### Table of basal-plane lattice thermal conductivity at 300 K, volume per atom and density for crystals that contain silicon

Calculations with PET-MAD-S 1.6+D3(BJ) in UPET gave basal-plane lattice thermal conductivity at 300 K, volume per atom and density for 11 crystals that contain silicon. The table collects the results. Mean atomic masses come from the chemical formula alone.

\begin{tabular}{lrrrr}
\hline
crystal & basal-plane lattice thermal conductivity at 300 K (W/(m K)) & mean atomic mass (u) & volume per atom (Å³) & density (g/cm³) \\
\hline
SiC (wurtzite) & 531 & 20 & 10.26 & 3.2 \\
SiC (R3m) & 440 & 20 & 10.24 & 3.3 \\
SiC (P6\_3mc) & 413 & 20 & 10.25 & 3.2 \\
GeSiC2 (P-4m2) & 229 & 31 & 11.02 & 4.7 \\
TiSiC2 (R3m) & 175 & 25 & 11.54 & 3.6 \\
SiO2 (rutile) & 65 & 20 & 7.73 & 4.3 \\
SiSn (wurtzite) & 58 & 73 & 27.03 & 4.5 \\
NiSi3P4 (I-42m) & 28 & 33 & 16.98 & 3.3 \\
ZrSiO4 (I4\_1/amd) & 21 & 31 & 10.87 & 4.7 \\
HfSiO4 (I4\_1/amd) & 19 & 45 & 10.72 & 7.0 \\
ZrHfSi2O8 (I-4m2) & 16 & 38 & 10.80 & 5.8 \\
\hline
\end{tabular}

The basal-plane lattice thermal conductivity at 300 K is highest for SiC (wurtzite) (531 W/(m K)). It is lowest for ZrHfSi2O8 (16 W/(m K)). Where the basal-plane lattice thermal conductivity at 300 K is higher, the density is usually lower. One exception is GeSiC2. Its basal-plane lattice thermal conductivity at 300 K of 229 W/(m K) exceeds the 28 W/(m K) of NiSi3P4. Its density, 4.7 g/cm³, is nevertheless higher than the 3.3 g/cm³ of NiSi3P4. The 5 crystals that contain carbon have a mean basal-plane lattice thermal conductivity at 300 K of 358 W/(m K). For the others the mean is 34 W/(m K).